Calculated values (r2SCAN, the unnamed code) of the shear modulus, elastic constant C11 and bulk modulus for 11 crystals of space group P4/mmm follow.

| crystal | shear modulus (GPa) | C11 (GPa) | bulk modulus (GPa) |
|---|---|---|---|
| SnSF2 | 38 | 198.09 | 69.5 |
| MgHgS2 | 30 | 129.51 | 79.2 |
| SrCaO2 | 68 | 191.66 | 103.2 |
| KLaSn2O6 | 95 | 309.03 | 167.8 |
| YInN2 | 111 | 328.44 | 168.9 |
| Al6Cu3PtRu2 | 76 | 239.42 | 169.4 |
| NbCu2Ir | 48 | 283.42 | 208.4 |
| TiTaW2 | 65 | 315.76 | 228.9 |
| CoRuMo2 | 124 | 519.45 | 284.5 |
| Ti4CN3 | 208 | 555.62 | 288.4 |
| TiMoC2 | 221 | 597.76 | 311.4 |

On the whole, sorting by elastic constant C11 also sorts by shear modulus, with some departures. NbCu2Ir goes against this: its elastic constant C11 is higher than that of SrCaO2 (283.42 GPa against 191.66 GPa), yet its shear modulus is lower (48 GPa against 68 GPa).